For 13 crystals of space group I4/mmm, the mean nearest-neighbour distance and maximum atomic spin moment were calculated with PBE in VASP and are given in the table.

```
crystal     mean nearest-neighbour distance (Å)  max. spin moment of an atom (μB)
EuGa4                                     2.719                             6.564
EuRh2As2                                  2.625                             6.548
EuMnSb2                                   2.966                             6.510
EuNi2As2                                  2.539                             6.474
SrMnPb2                                   3.102                             3.764
BaMnBiAs                                  2.967                             3.744
Fe5Cu3                                    2.542                             2.567
Li3Co4O4F3                                2.035                             2.562
SrMnSi2                                   2.660                             2.192
Mn                                        2.511                             1.904
TmFe2Si2                                  2.432                             1.451
TiAl2Co2                                  2.530                             1.328
MgFe2B2                                   2.087                             1.314
```

Crystals with a larger maximum atomic spin moment tend to have a larger mean nearest-neighbour distance. Compared with BaMnBiAs, EuRh2As2 goes against the tendency. Its maximum atomic spin moment is larger (6.548 μB against 3.744 μB), but its mean nearest-neighbour distance is smaller (2.625 Å against 2.967 Å).